**Calculated values of defect formation energy, maximum shift of a host atom and maximum gap near the Fermi level for point defects in crystals that contain aluminium**

The table lists the defect formation energy, maximum shift of a host atom and maximum gap near the Fermi level of 9 point defects in crystals that contain aluminium, calculated with r2SCAN in the unnamed plane-wave code.

\begin{tabular}{lrrrrr}
\hline
crystal & crystal structure & defect & defect formation energy (eV) & max. shift of a host atom (Å) & max. gap near the Fermi level (eV) \\
\hline
Al5Ga2InAs2P6 & P1 & P vacancy (site 3 of 6), cell of 31 atoms & 4.386 & 1.0 & 0.4 \\
AlGaIn2N4 & P3m1 & Al vacancy, cell of 31 atoms & 8.398 & 0.3 & 0.4 \\
Sc3Al2InN6 & P4mm & Al-on-In antisite, cell of 48 atoms & -3.047 & 0.1 & 0.7 \\
Al2Ga5Sb7 & Imm2 & Li interstitial, cell of 29 atoms & 0.169 & 0.1 & 0.8 \\
Al4Ga3AsP6 & R3m & Al-on-Ga antisite (next to 1 As and 3 P), cell of 42 atoms & -0.418 & 0.0 & 1.5 \\
ScAl2N3 & P6\_3mc & Sc interstitial, cell of 49 atoms & 6.088 & 1.1 & 1.8 \\
Al3GaO6 & Cm & O vacancy (site 5 of 6), cell of 39 atoms & 7.056 & 0.2 & 3.1 \\
GaAlN2 & Cm & Ga-on-Al antisite (site 2 of 3), cell of 36 atoms & 1.967 & 0.1 & 3.4 \\
YAlO3 & Pnma & Al-on-Y antisite, cell of 40 atoms & 3.870 & 0.5 & 5.8 \\
\hline
\end{tabular}

The largest maximum shift of a host atom in the table belonged to the Sc interstitial in ScAl2N3 (1.1 Å), the smallest to the Al-on-Ga antisite in Al4Ga3AsP6 (0.0 Å). The defect formation energy mostly rose with the maximum shift of a host atom across the table. An exception appeared between the P vacancy in Al5Ga2InAs2P6 and the Al vacancy in AlGaIn2N4. The maximum shift of a host atom was 1.0 Å for the P vacancy in Al5Ga2InAs2P6 and 0.3 Å for the Al vacancy in AlGaIn2N4, but the defect formation energy was 4.386 eV and 8.398 eV, so the defect formation energy of the P vacancy in Al5Ga2InAs2P6 was lower. Likewise, the Al-on-Y antisite in YAlO3 showed the larger maximum shift of a host atom (0.5 Å, compared with 0.2 Å for the O vacancy in Al3GaO6), while its defect formation energy was lower (3.870 eV, compared with 7.056 eV). The defect energies assumed neutral defects and exchange of atoms with the pure elements.